I calculated the band gaps of 8 crystals of space group P2 that contain oxygen with HSE06@PBE, using GPAW 26.7.0, and put the results in the table below. I took the crystal structures from an earlier relaxation with PBE and did not relax them again. The mean atomic mass in the table is taken from the formula and is not a calculation result.

| crystal | band gap (eV) | mean atomic mass (u) |
|---|---|---|
| LaLuTa2O8 | 6.0 | 67 |
| LuYTa2O8 | 6.0 | 63 |
| LiInW2O8 | 4.6 | 51 |
| Y2TaNbO8 | 5.6 | 48 |
| HfSiGe2O8 | 4.5 | 40 |
| AlAgMo2O8 | 2.7 | 38 |
| Si2GeSn3O12 | 3.7 | 38 |
| SiGeSnO6 | 4.5 | 35 |

The 3 crystals that contain tantalum have a mean band gap of 5.9 eV, the others one of 4.0 eV. I see a tendency for a higher mean atomic mass to come with a larger band gap, with a few entries that don't follow it. It doesn't hold for every pair. For AlAgMo2O8 I get a mean atomic mass of 38 u and a band gap of 2.7 eV, for SiGeSnO6 a mean atomic mass of 35 u and a band gap of 4.5 eV, so AlAgMo2O8 has the higher mean atomic mass but its band gap is smaller. Keep in mind that these calculations say nothing about whether every crystal here can be made. Some are only hypothetical.